For 10 point defects in crystals that contain gallium, the table shows the maximum gap near the Fermi level and maximum atomic spin moment. These were obtained from LDA calculations in VASP 6.6.1. The geometry of each crystal was relaxed beforehand, using r2SCAN.

```
crystal	crystal structure	defect	max. gap near the Fermi level (eV)	max. spin moment of an atom (μB)
YGaIn2N4	Cm	Ga vacancy, cell of 31 atoms	0.35	0.463
AlGa2InAs4	P-4m2	Ti-doped, cell of 32 atoms	0.40	0.712
GaInO3	P6_3/mmc	Hg-doped, cell of 40 atoms	0.82	0.191
Ga4CdO7	C2/c	Hg-doped, cell of 24 atoms	1.42	0.329
InGaZnO4	R3m	Na-doped, cell of 49 atoms	1.50	0.137
Sc3Al4GaN8	Cm	Al vacancy (site 1 of 4), cell of 31 atoms	1.98	0.267
LaGaO3	R-3c	Pb-doped, cell of 40 atoms	2.00	0.230
SrAlGaS4	P4/nbm	Sn-doped, cell of 28 atoms	2.03	0.191
MgGa2SiN4	I-42m	Cd-doped, cell of 40 atoms	2.51	0.101
ZnAlGaO4	Imma	Li-doped, cell of 28 atoms	3.54	0.106
```

The maximum gap near the Fermi level ranges from 0.35 eV for the Ga vacancy in YGaIn2N4 to 3.54 eV for Li-doped ZnAlGaO4. Most crystals with a larger maximum atomic spin moment have a smaller maximum gap near the Fermi level. The rule is not strict. The Al vacancy in Sc3Al4GaN8 does not fit the pattern when set beside Hg-doped GaInO3. Its maximum atomic spin moment is larger (0.267 μB against 0.191 μB). Its maximum gap near the Fermi level is larger (1.98 eV against 0.82 eV). The same holds for Pb-doped LaGaO3 and Na-doped InGaZnO4. The maximum atomic spin moment of Pb-doped LaGaO3 is 0.230 μB, and that of Na-doped InGaZnO4 is 0.137 μB. So Pb-doped LaGaO3 has the larger maximum atomic spin moment. But the maximum gap near the Fermi level of Pb-doped LaGaO3 is larger, with 2.00 eV against 1.50 eV. The maximum gap near the Fermi level averages 0.77 eV over the 4 crystals that contain indium. Over the rest it averages 2.25 eV.